I calculated the densities of states near the Fermi level of 9 crystals that contain silver with PBEsol+SOC, using VASP, and the values are collected below. The calculations start from structures previously relaxed with PBEsol. Only the mean atomic mass is not a calculated quantity here, since it follows from the formula.

```json
[
  {"crystal": "Li3Ag2 (P4/mmm)", "mean atomic mass (u)": 47.31, "DOS within 0.2 eV of the Fermi level (states/eV per atom)": 0.317},
  {"crystal": "LiYAgP2 (Pmmm)", "mean atomic mass (u)": 53.13, "DOS within 0.2 eV of the Fermi level (states/eV per atom)": 0.378},
  {"crystal": "AgAsPI (Pmm2)", "mean atomic mass (u)": 85.17, "DOS within 0.2 eV of the Fermi level (states/eV per atom)": 0.372},
  {"crystal": "Cs2AgAsBr6 (P4/mmm)", "mean atomic mass (u)": 92.80, "DOS within 0.2 eV of the Fermi level (states/eV per atom)": 0.131},
  {"crystal": "BaAg2As2 (I4/mmm)", "mean atomic mass (u)": 100.58, "DOS within 0.2 eV of the Fermi level (states/eV per atom)": 0.414},
  {"crystal": "YAgSn (P6_3mc)", "mean atomic mass (u)": 105.16, "DOS within 0.2 eV of the Fermi level (states/eV per atom)": 0.169},
  {"crystal": "InAg (R-3m)", "mean atomic mass (u)": 111.34, "DOS within 0.2 eV of the Fermi level (states/eV per atom)": 0.373},
  {"crystal": "AgAu (R-3m)", "mean atomic mass (u)": 152.42, "DOS within 0.2 eV of the Fermi level (states/eV per atom)": 0.281},
  {"crystal": "TaAgW2 (Cmm2)", "mean atomic mass (u)": 164.12, "DOS within 0.2 eV of the Fermi level (states/eV per atom)": 0.621}
]
```

I find no clear link between the density of states near the Fermi level and the mean atomic mass in this set. The highest density of states near the Fermi level I found is that of TaAgW2 (0.621 states/eV per atom). The lowest density of states near the Fermi level is that of Cs2AgAsBr6 (0.131 states/eV per atom).